Here we look at 13 crystals that contain carbon. For each one, MACE-MPA-0 calculations in MACE gave the elastic constant C44, shear modulus and maximum zone-centre phonon frequency without LO shift shown in the table.

\begin{tabular}{lrrrr}
\hline
crystal & structure & C44 (GPa) & shear modulus (GPa) & max. phonon at Γ, no LO shift (cm⁻¹) \\
\hline
Fe6Ge2C & P-62m & 96.95 & 69 & 466 \\
Mn3In2Ru3C2 & P-4m2 & 72.33 & 78 & 492 \\
Sn5C3 & P-43m & 42.47 & 31 & 503 \\
TiTaSiC & R3m & 54.05 & 60 & 547 \\
Hf5Al2C3 & R-3m & 104.40 & 108 & 574 \\
LiNi3C & Pm-3m & 44.37 & 65 & 590 \\
TiCdCo6C2 & P4/mmm & 67.78 & 87 & 610 \\
V4ZnC3 & P6\_3/mmc & 130.98 & 124 & 630 \\
Mn3Zn2Cr3C2 & P4mm & 79.09 & 83 & 638 \\
NbWC & P4/nmm & 112.81 & 132 & 646 \\
TaVBe2C2 & P-6m2 & 234.67 & 215 & 787 \\
Si4Ge2SnC3 & P3m1 & 1.01 & 21 & 798 \\
CaTaB4C4 & P4/m & 23.19 & 72 & 1325 \\
\hline
\end{tabular}

In most cases a crystal with a higher shear modulus than another also has a higher elastic constant C44. Not every pair follows this. For TiCdCo6C2 and Fe6Ge2C the shear modulus is 87 GPa and 69 GPa, and the elastic constant C44 is 67.78 GPa and 96.95 GPa, so TiCdCo6C2 has the higher shear modulus but the lower elastic constant C44. Likewise, CaTaB4C4 has a higher shear modulus than TiTaSiC (72 GPa and 60 GPa), while its elastic constant C44 is lower (23.19 GPa and 54.05 GPa). Start with the extremes: the elastic constant C44 is highest for TaVBe2C2, at 234.67 GPa, and lowest for Si4Ge2SnC3, at 1.01 GPa.